## Effective hole mass and effective electron mass of crystals that contain strontium

Listed below are 8 crystals that contain strontium together with their effective hole mass and effective electron mass. These values were obtained from calculations with r2SCAN performed in GPAW.

```
crystal,structure,hole mass (mₑ),electron mass (mₑ)
SrTlI3,Cmcm,3.48,0.519
SrCO3,R-3c,2.77,0.685
SrLi2Ta2O7,I4/mmm,1.56,0.450
Sr3ZrHfTiO9,Amm2,1.46,0.808
SrAl2SnO6,I-42m,1.28,0.377
BaSr2Hf3O9,P-3m1,1.25,0.481
Sr2TiPbO6,Fm-3m,1.19,0.380
SrIn2Se4,Cccm,0.71,0.231
```

The effective electron mass and the effective hole mass tended to rise together: where the effective electron mass was larger, the effective hole mass was usually larger as well. An exception to this tendency was Sr3ZrHfTiO9: its effective electron mass was larger than that of SrTlI3 (0.808 mₑ against 0.519 mₑ), yet its effective hole mass was smaller (1.46 mₑ against 3.48 mₑ).